Calculated lattice parameter b, lattice parameter c and density for crystals of space group Ibam

Below are the lattice parameter b, lattice parameter c and density of 7 crystals of space group Ibam. All values were calculated with PBE+D3 in CP2K.

```
crystal       b (Å)  c (Å)  density (g/cm³)
K2NaAlAs2   14.9597  6.444            2.851
Ca2ZnBi2    13.2567  6.665            6.227
Sr2ZnBi2    13.8492  6.947            6.443
NaAlHg2As2  11.4889  6.957            6.832
Sr2HgBi2    14.0648  7.132            7.288
Ba2ZnBi2    14.4879  7.194            6.544
Ba2HgBi2    14.7100  7.416            7.267
```

The lattice parameter c and the density tend to rise together: a larger lattice parameter c usually goes with a higher density. An exception is Ba2ZnBi2, whose lattice parameter c of 7.194 Å is larger than that of NaAlHg2As2 (6.957 Å), while its density, 6.544 g/cm³, is lower than that of NaAlHg2As2, 6.832 g/cm³.

Taking the 3 crystals that contain mercury separately, their mean density is 7.129 g/cm³, compared with 5.516 g/cm³ for the remaining crystals. Each step down the group in the series Ca2ZnBi2 6.227 g/cm³, Sr2ZnBi2 6.443 g/cm³, Ba2ZnBi2 6.544 g/cm³ leads to a higher density.